# Calculated density, lattice parameter c, mean nearest-neighbour distance and band gap of crystals of space group R3m that contain arsenic

Calculations with PW91 in GPAW gave the density, lattice parameter c, mean nearest-neighbour distance and band gap of 6 crystals of space group R3m that contain arsenic, which are listed here.

```
crystal,density (g/cm³),c (Å),mean nearest-neighbour distance (Å),band gap (eV)
In2AsP,5.01,21.0019,2.6020,0.0
AlGaSbAs,4.57,20.7390,2.5444,0.3
Ga2AsP,4.52,19.5728,2.4236,0.6
GaAlAs2,4.32,19.8898,2.4840,0.7
AlBAs2,4.17,18.7190,2.1979,0.5
Al2AsP,3.00,19.4589,2.4093,1.4
```

In most cases, a higher density goes with a larger lattice parameter c. The tendency does not hold for Ga2AsP and GaAlAs2. The density of Ga2AsP is higher, 4.52 g/cm³ against 4.32 g/cm³, but its lattice parameter c, 19.5728 Å, is smaller than that of GaAlAs2, 19.8898 Å. Moving down the group in the series Al2AsP 3.00 g/cm³, Ga2AsP 4.52 g/cm³, In2AsP 5.01 g/cm³, the density grows at each step. At 5.01 g/cm³, the density of In2AsP is the highest in the set. That of Al2AsP, 3.00 g/cm³, is the lowest.

As is usual for PW91, the calculated band gaps are expected to be smaller than measured ones.